Using VASP with r2SCAN, I obtained volume per atom, formation energy, minimum optical phonon frequency and density of states near the Fermi level for 7 crystals that contain boron. These are listed in the table.

```
crystal          volume per atom (Å³)  formation energy (eV/atom)  min. optical phonon at Γ (cm⁻¹)  DOS within 0.2 eV of the Fermi level (states/eV per atom)
TaSn2B (P3m1)                    20.9                       0.502                            77.37                                                        0.2
BSbP2 (P3m1)                     18.2                       0.121                            77.34                                                        0.2
AlBPN (R3m)                      11.5                      -0.429                           210.62                                                        0.1
RhB (NiAs type)                  10.1                      -0.431                           210.06                                                        0.1
HfB2 (P6/mmm)                     9.9                      -1.084                           447.48                                                        0.1
TiB2 (P6/mmm)                     8.5                      -1.105                           518.71                                                        0.1
CrB (Cmcm)                        8.2                      -0.386                           285.00                                                        0.6
```

I find the largest volume per atom for TaSn2B (20.9 Å³) and the smallest for CrB (8.2 Å³). In most cases a larger volume per atom goes along with a lower minimum optical phonon frequency. This does not hold for TaSn2B and BSbP2. Although TaSn2B has the larger volume per atom (20.9 Å³ against 18.2 Å³), its minimum optical phonon frequency of 77.37 cm⁻¹ is higher than that of BSbP2, 77.34 cm⁻¹.